## The maximum atomic spin moment and density of states near the Fermi level of crystals of space group P4/mmm

The table below lists the maximum atomic spin moment and density of states near the Fermi level of 6 crystals of space group P4/mmm, all calculated with LDA in PySCF. A word on the structures: they were relaxed with PBEsol before the calculations reported here.

```
crystal	max. spin moment of an atom (μB)	DOS within 0.2 eV of the Fermi level (states/eV per atom)
GdIn5Rh	7.200	0.317
Ag2PtIr	0.001	1.191
FeNi	2.667	0.614
FePt	2.969	0.651
FeCu	2.618	0.959
Ba2MnFeO6	2.996	0.349
```

A higher density of states near the Fermi level mostly goes together with a smaller maximum atomic spin moment in this table, although some crystals depart from this. Compare FePt with FeNi. The density of states near the Fermi level is 0.651 states/eV per atom for FePt and 0.614 states/eV per atom for FeNi, so that of FePt is higher. Even so, the maximum atomic spin moment of FePt, 2.969 μB, is larger than that of FeNi, 2.667 μB. The maximum atomic spin moment spans a range from 0.001 μB for Ag2PtIr up to 7.200 μB for GdIn5Rh.